Computed density, formation energy and volume per atom for crystals that contain mercury

Listed below are 9 crystals that contain mercury together with their density, formation energy and volume per atom. These values were obtained from calculations with PET-OMat-S performed in UPET. The column for the mean atomic mass was determined by the formula of each compound, not by the calculations.

| crystal | structure | density (g/cm³) | mean atomic mass (u) | formation energy (eV/atom) | volume per atom (Å³) |
|---|---|---|---|---|---|
| CdHg5Te6 | Pm | 7.042 | 156.75 | -0.2084 | 36.960 |
| MgCd3HgS5 | R3m | 4.670 | 72.24 | -0.6925 | 25.691 |
| GaAgHg2Te4 | I-42m | 6.598 | 136.15 | -0.2239 | 34.265 |
| Hg3TeSe2 | P3m1 | 7.476 | 147.89 | -0.1719 | 32.850 |
| HgPbTeSe | P3m1 | 6.495 | 153.59 | -0.2606 | 39.267 |
| MgHg3Te4 | P-43m | 6.497 | 142.06 | -0.3303 | 36.306 |
| Ba2MnHgS4 | P4/mmm | 4.484 | 82.30 | -1.1991 | 30.481 |
| Cd4Hg2Te4SeS | C2 | 6.053 | 122.69 | -0.3721 | 33.655 |
| NaHgCl2 | P4/mmm | 4.707 | 73.62 | -1.1459 | 25.974 |

In most cases, a higher density was accompanied by a higher formation energy. This did not hold for MgHg3Te4 and HgPbTeSe. The density of MgHg3Te4, 6.497 g/cm³, exceeded that of HgPbTeSe, 6.495 g/cm³, but the formation energy of MgHg3Te4 was lower, at -0.3303 eV/atom against -0.2606 eV/atom. For MgCd3HgS5 and NaHgCl2, the density nearly coincided (4.670 g/cm³ against 4.707 g/cm³), but the formation energy did not (-0.6925 eV/atom against -1.1459 eV/atom).

Whether all of these crystals could be prepared was not shown by the calculations, and several existed only in theory.